### Calculated density, band gap and lattice parameter a for crystals of space group P4_2/mnm

Calculations with WC in SIESTA supplied the density, band gap and lattice parameter a for the 8 crystals of space group P4_2/mnm listed here. The column for mean atomic mass stands apart from the others, since it is obtained from the formula alone.

| crystal | density (g/cm³) | band gap (eV) | mean atomic mass (u) | a (Å) |
|---|---|---|---|---|
| MgO | 2.63 | 3.177 | 20.15 | 5.546 |
| VO2 | 4.78 | 0.000 | 27.65 | 4.572 |
| CrO2 | 4.99 | 0.000 | 28.00 | 4.392 |
| ZnS | 3.90 | 2.404 | 48.72 | 6.551 |
| ZnSe | 4.93 | 1.439 | 72.18 | 6.912 |
| HfO2 | 9.39 | 3.817 | 70.16 | 4.814 |
| SnO2 | 6.70 | 0.446 | 50.24 | 4.788 |
| ZnO | 5.47 | 0.936 | 40.69 | 5.516 |

Crystals with a larger lattice parameter a tend, on the whole, to have a larger band gap as well. One departure from the rule concerns ZnSe and HfO2. Although ZnSe has the larger lattice parameter a (6.912 Å, compared with 4.814 Å), its band gap of 1.439 eV is smaller than the 3.817 eV of HfO2. HfO2 and SnO2 have nearly the same lattice parameter a, 4.814 Å and 4.788 Å, but clearly different band gaps: 3.817 eV and 0.446 eV. The band gap shows no uniform trend in the series ZnO 0.936 eV, ZnS 2.404 eV, ZnSe 1.439 eV, even though only one element descends through its group.